### Calculated minimum direct gap and ionisation energy for films that contain indium

Calculated with LDA in CP2K: minimum direct gap and ionisation energy for 9 films that contain indium. Structures were relaxed beforehand with PBEsol.

```
crystal	crystal structure	film	minimum direct gap (eV)	ionisation energy (eV)
Sc2GaInN4(110)	P4/mmm	4.5 Å	0.33	4.3
Ga5InAs6(010)	Cm	12.2 Å	0.81	5.0
InAs(10-10)	wurtzite	7.4 Å	0.78	5.0
In5SbAs4(11-20)	R3m	4.4 Å	1.56	5.1
ZrInAgTe3(010)	P2_1/m	8.2 Å	0.77	5.2
Al2Ga2InP5(100)	I-4m2	7.8 Å	1.47	5.5
AlInP2(11-20)	P3m1	6.0 Å	1.31	5.8
La2ScInO6(010)	P2_1/c	8.5 Å	2.56	6.0
Cs2InAgF6(110)	Fm-3m	12.7 Å	1.89	6.3
```

The largest minimum direct gap belongs to La2ScInO6(010) (2.56 eV), the smallest minimum direct gap to Sc2GaInN4(110) (0.33 eV). Crystals with a higher ionisation energy mostly have a larger minimum direct gap, with some exceptions. Compare ZrInAgTe3(010) and Ga5InAs6(010). ZrInAgTe3(010) has a higher ionisation energy (5.2 eV vs 5.0 eV), but its minimum direct gap is smaller: 0.77 eV vs 0.81 eV. Mean minimum direct gap: 0.87 eV for the 3 crystals that contain gallium, 1.48 eV for the others.